## Point defects in crystals that contain aluminium: gap between filled and empty levels and maximum atomic spin moment

Here are the gap between filled and empty levels and maximum atomic spin moment of 11 point defects in crystals that contain aluminium, as obtained from HSE06@PBE calculations with GPAW. These runs start from structures that had already been relaxed with r2SCAN.

| crystal | crystal structure | defect | gap between filled and empty levels (eV) | max. spin moment of an atom (μB) |
|---|---|---|---|---|
| AlGaIn2O6 | Cm | In vacancy (4-fold site), cell of 29 atoms | 1.4 | 0.45 |
| AlBO3 | R-3c | 4.17% P | 2.2 | 0.30 |
| Al3GaP4 | Cm | Ga-on-P antisite (site 2 of 4), cell of 32 atoms | 0.6 | 0.25 |
| YAlO3 | R32 | 16.7% N | 1.9 | 0.25 |
| Al2GaN3 | Cm | Al vacancy (site 4 of 4), cell of 35 atoms | 0.7 | 0.25 |
| Al2O3 | R-3c | H interstitial, cell of 41 atoms | 3.6 | 0.24 |
| Al2GaInN4 | Pm | Al vacancy (site 2 of 2), cell of 31 atoms | 0.8 | 0.23 |
| Al6PN5 | Cm | Al vacancy (site 1 of 6), cell of 35 atoms | 1.4 | 0.22 |
| Al2CdSe4 | I-4 | Bi-doped, cell of 35 atoms | 0.7 | 0.21 |
| AlPO4 | C222_1 | Pb-doped, cell of 24 atoms | 1.4 | 0.19 |
| Al3InN4 | Pm | 6.25% C | 1.3 | 0.18 |

In this table the gap between filled and empty levels and the maximum atomic spin moment show no clear relation. The extremes of the gap between filled and empty levels are the H interstitial in Al2O3 at 3.6 eV and the Ga-on-P antisite in Al3GaP4 at 0.6 eV.